### Elemental crystals, with Drude plasma energy, Fermi velocity and mean nearest-neighbour distance

Listed: Drude plasma energy, Fermi velocity and mean nearest-neighbour distance of 12 elemental crystals, computed with PBE in VASP.

| crystal | Drude plasma energy (eV) | mean Fermi velocity (×10⁵ m/s) | mean nearest-neighbour distance (Å) |
|---|---|---|---|
| Ag (P6_3/mmc) | 8.825 | 13.64 | 2.919 |
| Li (bcc) | 6.723 | 8.36 | 2.970 |
| Au (I4/mmm) | 8.737 | 13.33 | 2.927 |
| Na (C2/m) | 6.035 | 10.06 | 3.680 |
| V (bcc) | 8.068 | 3.90 | 2.597 |
| In (I4/mmm) | 10.040 | 14.34 | 3.361 |
| Fe (bcc) | 6.707 | 3.97 | 2.451 |
| Sr (hcp) | 2.479 | 2.65 | 4.249 |
| Y (fcc) | 4.156 | 3.42 | 3.575 |
| Pb (bcc) | 9.226 | 12.57 | 3.463 |
| Sn (fcc) | 10.521 | 14.55 | 3.409 |
| Sn (hcp) | 9.854 | 12.26 | 3.359 |

Where the Fermi velocity is higher, the Drude plasma energy is usually higher as well. The trend is not followed by Na and V. The Fermi velocity of Na is higher (10.06 ×10⁵ m/s, against 3.90 ×10⁵ m/s for V), while the Drude plasma energy of Na, at 6.035 eV, is lower than the 8.068 eV of V. Of all entries, Sn (fcc) has the highest Drude plasma energy (10.521 eV) and Sr the lowest (2.479 eV).